### Calculated net spin moment per atom outside the frozen 4f shells and volume per atom for crystals of three elements

Calculations with PBE in VASP 6.6.1 provide the net spin moment per atom outside the frozen 4f shells and volume per atom of the 7 crystals of three elements compiled below. The column for mean atomic mass is derived from the formula and does not depend on the calculations.

| crystal | structure | net moment per atom, without frozen 4f (μB) | mean atomic mass (u) | volume per atom (Å³) |
|---|---|---|---|---|
| NdFe2Hg4 | Pmn2_1 | 0.36 | 151 | 21.61 |
| Tm3Zn2Fe2 | Pnma | 0.37 | 107 | 19.60 |
| TmAlFe | Amm2 | 0.52 | 84 | 17.52 |
| TbTiFe11 | Imm2 | 1.63 | 63 | 13.01 |
| Ho3Ga6Co2 | Pmmn | 0.00 | 94 | 18.04 |
| SmFe10Mo2 | Immm | 1.41 | 69 | 13.40 |
| Dy2Tl8Co | P4/mmm | 0.00 | 184 | 25.74 |

Sorting by mean atomic mass and sorting by volume per atom give identical sequences. Among the entries, the largest volume per atom belongs to Dy2Tl8Co, at 25.74 Å³, and the smallest to TbTiFe11, at 13.01 Å³.

Calculated volumes at the PBE level are usually slightly larger than measured, and the densities are accordingly slightly too low.